Crystals of the NiAs type: lattice parameter c, density, formation energy and mean nearest-neighbour distance

For 12 crystals of the NiAs type, lattice parameter c, density, formation energy and mean nearest-neighbour distance were calculated with PET-OMat-S using UPET. The results are given below.

```
crystal   c (Å)  density (g/cm³)  formation energy (eV/atom)  mean nearest-neighbour distance (Å)
RhAs     5.5172              8.9                      −0.394                                2.554
RuSi     6.0079              7.5                      −0.388                                2.435
GeSn     7.0175              6.3                       0.187                                2.940
SnP      6.8375              5.6                       0.076                                2.818
InAs     6.9836              6.5                       0.000                                2.892
SiGe     5.6071              4.5                       0.390                                2.650
NaSb     5.6270              4.1                       0.150                                2.991
RuGe     6.2777              9.2                      −0.107                                2.510
FeAs     4.9448              7.6                      −0.141                                2.440
ZnSe     6.1697              6.1                      −0.388                                2.694
CrAs     5.6771              6.4                      −0.162                                2.546
MgAu     5.3936              8.6                      −0.474                                2.756
```

Formation energy and density tend to move in opposite directions here. Crystals with a higher formation energy mostly show a lower density. The tendency does not hold for RuGe compared with RuSi. With formation energy values of −0.107 eV/atom and −0.388 eV/atom, their densities are 9.2 g/cm³ and 7.5 g/cm³, so the density of RuGe is higher.